Here we collect 11 point defects in crystals that contain tantalum and list their outward shift of the neighbours, density of states near the Fermi level and maximum shift of a host atom. All values were calculated with PBEsol, using the unnamed plane-wave code.

| crystal | crystal structure | defect | mean outward shift of neighbours (Å) | DOS within 0.4 eV of the Fermi level (states/eV per atom) | max. shift of a host atom (Å) |
|---|---|---|---|---|---|
| Ta3V3B4 | P2/m | V vacancy (6-fold site), cell of 29 atoms | 0.071 | 0.47 | 0.102 |
| ZrTa5C6 | P-3m1 | Ta vacancy (site 1 of 3), cell of 47 atoms | 0.055 | 0.27 | 0.080 |
| Ta2NbC3 | P-3m1 | C vacancy (next to 6 Ta), cell of 23 atoms | 0.026 | 0.36 | 0.037 |
| TaAlCu2 | P4/mmm | Al-on-Cu antisite, cell of 32 atoms | 0.020 | 0.45 | 0.088 |
| Ba3TiTa2O9 | P-3m1 | Ti-on-Ta antisite, cell of 45 atoms | 0.010 | 0.23 | 0.049 |
| Ta2WC3 | Cmcm | W vacancy, cell of 23 atoms | 0.007 | 0.29 | 0.171 |
| Ta5Si3 | P6_3/mcm | Si vacancy, cell of 31 atoms | −0.005 | 0.63 | 0.253 |
| TiTaSi4 | Amm2 | Si vacancy (site 3 of 4), cell of 29 atoms | −0.039 | 0.31 | 0.162 |
| Ti3TaSi8 | Cm | Si vacancy (site 1 of 6), cell of 23 atoms | −0.044 | 0.29 | 0.292 |
| Ta3V | P2/m | Ta vacancy (14-fold site), −0.8% biaxial strain in the (001) plane, cell of 31 atoms | −0.048 | 1.33 | 0.294 |
| TaMo3Se8 | – | Se vacancy (site 4 of 4), sheet, cell of 35 atoms | −0.069 | 0.42 | 0.189 |

Compare maximum shift of a host atom and outward shift of the neighbours and you find that the larger the maximum shift of a host atom, the smaller the outward shift of the neighbours, in most but not all cases. The tendency does not hold everywhere. Take the V vacancy in Ta3V3B4 and the Ti-on-Ta antisite in Ba3TiTa2O9: the V vacancy in Ta3V3B4 has the larger maximum shift of a host atom, 0.102 Å against 0.049 Å, but its outward shift of the neighbours of 0.071 Å is larger than the 0.010 Å of the Ti-on-Ta antisite in Ba3TiTa2O9. The Si vacancy in Ti3TaSi8 and the Se vacancy in TaMo3Se8 likewise do not follow the tendency. With 0.292 Å, the Si vacancy in Ti3TaSi8 has the larger maximum shift of a host atom (compared with 0.189 Å for the Se vacancy in TaMo3Se8), but the outward shift of the neighbours of the Si vacancy in Ti3TaSi8 is larger, −0.044 Å as opposed to −0.069 Å.